We calculated the band gap and lattice parameter a of 14 crystals of space group P-43m with r2SCAN+D3(BJ) in VASP 6.6.1 and list the results below.

```json
[
  {"crystal": "LiAuSb", "band gap (eV)": 0.00, "a (Å)": 6.3771},
  {"crystal": "Al3InSb4", "band gap (eV)": 1.20, "a (Å)": 6.2415},
  {"crystal": "GeI4", "band gap (eV)": 1.25, "a (Å)": 6.0921},
  {"crystal": "Ga4SbAs3", "band gap (eV)": 0.46, "a (Å)": 5.7606},
  {"crystal": "SnBr4", "band gap (eV)": 2.40, "a (Å)": 5.6690},
  {"crystal": "Cu4SnAs4", "band gap (eV)": 0.00, "a (Å)": 5.6556},
  {"crystal": "PbBr4", "band gap (eV)": 0.79, "a (Å)": 5.6532},
  {"crystal": "SiBr4", "band gap (eV)": 4.01, "a (Å)": 5.6139},
  {"crystal": "Sn5C3", "band gap (eV)": 0.00, "a (Å)": 5.4416},
  {"crystal": "Ge5C3", "band gap (eV)": 0.00, "a (Å)": 4.8621},
  {"crystal": "Si4GeC3", "band gap (eV)": 0.00, "a (Å)": 4.6493},
  {"crystal": "Si5C3", "band gap (eV)": 0.00, "a (Å)": 4.6274},
  {"crystal": "SiGe3C4", "band gap (eV)": 2.04, "a (Å)": 4.5016},
  {"crystal": "Ga3AlN4", "band gap (eV)": 2.85, "a (Å)": 4.4585}
]
```

Across the table, the lattice parameter a varies without evident dependence on the band gap. Averaged over the 3 crystals that contain bromine, the band gap is 2.40 eV, against 0.71 eV for the rest.